Effective hole mass, volume per atom and minimum direct gap in crystals of space group P-4m2

I ran PBEsol calculations in VASP for 9 crystals of space group P-4m2, and the table collects the resulting effective hole mass, volume per atom and minimum direct gap. The mean atomic mass in the table follows from the formula alone, not from any calculation.

```
crystal,mean atomic mass (u),hole mass (mₑ),volume per atom (Å³),minimum direct gap (eV)
Ga3InTl2P6,76.5,0.07,23.090,0.33
Cs2Ge2Br3Cl3,75.7,0.05,30.578,0.44
Ti2Pt2SiGe,97.8,0.70,16.931,0.90
Al3CuAs2S2,44.8,0.43,20.398,1.14
TaBiO4,75.7,0.86,12.222,1.29
MgCd3S4,61.2,0.38,24.207,1.45
Ca6As2Br3Cl3,52.6,0.36,27.552,1.56
PtSnS4,73.7,0.93,21.636,1.58
Si2GeSnO8,31.3,2.73,20.566,3.38
```

The volumes per atom range from 12.222 Å³ for TaBiO4 up to 30.578 Å³ for Cs2Ge2Br3Cl3. The effective hole mass and the volume per atom largely move against each other: the larger the one, the smaller the other, as a rule. PtSnS4 and Ti2Pt2SiGe break the pattern. With 0.93 mₑ, PtSnS4 has the larger effective hole mass (against 0.70 mₑ for Ti2Pt2SiGe), while its volume per atom of 21.636 Å³ is larger than the 16.931 Å³ of Ti2Pt2SiGe.